# Table of maximum shift of a host atom and gap between filled and empty levels for tellurium interstitials

Here 13 tellurium interstitials are compared by their maximum shift of a host atom and gap between filled and empty levels, each value calculated with PBEsol as implemented in the unnamed plane-wave code.

```
crystal       crystal structure                             defect  max. shift of a host atom (Å)  gap between filled and empty levels (eV)
MgTe                  NiAs type  Te interstitial, cell of 49 atoms                           1.30                                      1.14
Zn3Cd3Te4Se2               P3m1  Te interstitial, cell of 37 atoms                           0.81                                      0.40
CdPb3Te4                   R-3m  Te interstitial, cell of 33 atoms                           1.41                                      0.00
GeSnSb2Te5                   Cm  Te interstitial, cell of 37 atoms                           0.25                                      0.00
BaTe                  CsCl type  Te interstitial, cell of 33 atoms                           0.81                                      0.25
CdTe                   wurtzite  Te interstitial, cell of 37 atoms                           1.55                                      0.36
Sb4Te5Se                     Cm  Te interstitial, cell of 31 atoms                           1.42                                      0.00
MnCdTe2                      Cm  Te interstitial, cell of 33 atoms                           0.54                                      0.27
MgMnTeO6                   P312  Te interstitial, cell of 28 atoms                           2.10                                      0.00
MgZn6Te7                    R3m  Te interstitial, cell of 43 atoms                           1.16                                      1.24
CdHg3Te4                   Pmm2  Te interstitial, cell of 33 atoms                           1.33                                      0.03
Sn3Te2Se                  P-3m1  Te interstitial, cell of 25 atoms                           0.81                                      0.00
Mg2TeS                     P3m1  Te interstitial, cell of 33 atoms                           0.90                                      1.38
```

At the top of the range stands the Te interstitial in MgMnTeO6, with a maximum shift of a host atom of 2.10 Å. At the bottom stands the Te interstitial in GeSnSb2Te5, with 0.25 Å. No clear connection between maximum shift of a host atom and gap between filled and empty levels can be read from these values.